### Mean nearest-neighbour distance, net spin moment per atom and degree of spin polarisation near the Fermi level of crystals that contain iron

Computed with rSCAN (VASP 6.6.1): mean nearest-neighbour distance, net spin moment per atom and degree of spin polarisation near the Fermi level for 14 crystals that contain iron.

| crystal | mean nearest-neighbour distance (Å) | net moment per atom (μB) | degree of spin polarisation (%) |
|---|---|---|---|
| BaZrFe2O6 (P4/mmm) | 2.05 | 0.776 | 62.69 |
| FeCo (Pmm2) | 2.44 | 2.308 | 57.50 |
| Fe3Co2Ni (P-3m1) | 2.44 | 2.235 | 75.53 |
| Fe2CoNi (P4/mmm) | 2.45 | 2.126 | 72.51 |
| Fe3Co2Pt (P-3m1) | 2.45 | 2.257 | 69.82 |
| FeNi3 (Cu3Au type) | 2.48 | 1.305 | 57.45 |
| FeCo3 (Cu3Au type) | 2.50 | 2.023 | 58.85 |
| Fe3Pt (Cu3Au type) | 2.64 | 2.316 | 78.46 |
| FeSn (P6/mmm) | 2.67 | 1.181 | 0.22 |
| FePt (P4/mmm) | 2.68 | 1.771 | 56.39 |
| InFe3 (Cu3Au type) | 2.69 | 1.907 | 36.92 |
| FeSb (P6/mmm) | 2.71 | 1.333 | 41.57 |
| FeAg (P4/mmm) | 2.72 | 1.507 | 54.99 |
| FePt3 (Cu3Au type) | 2.75 | 1.195 | 24.60 |

Crystals with a higher degree of spin polarisation near the Fermi level mostly have a larger net spin moment per atom too. One exception is BaZrFe2O6. Its degree of spin polarisation near the Fermi level is higher than that of InFe3 (62.69 % vs 36.92 %), but its net spin moment per atom is smaller (0.776 μB vs 1.907 μB). The largest net spin moment per atom belongs to Fe3Pt (2.316 μB) and the smallest to BaZrFe2O6 (0.776 μB).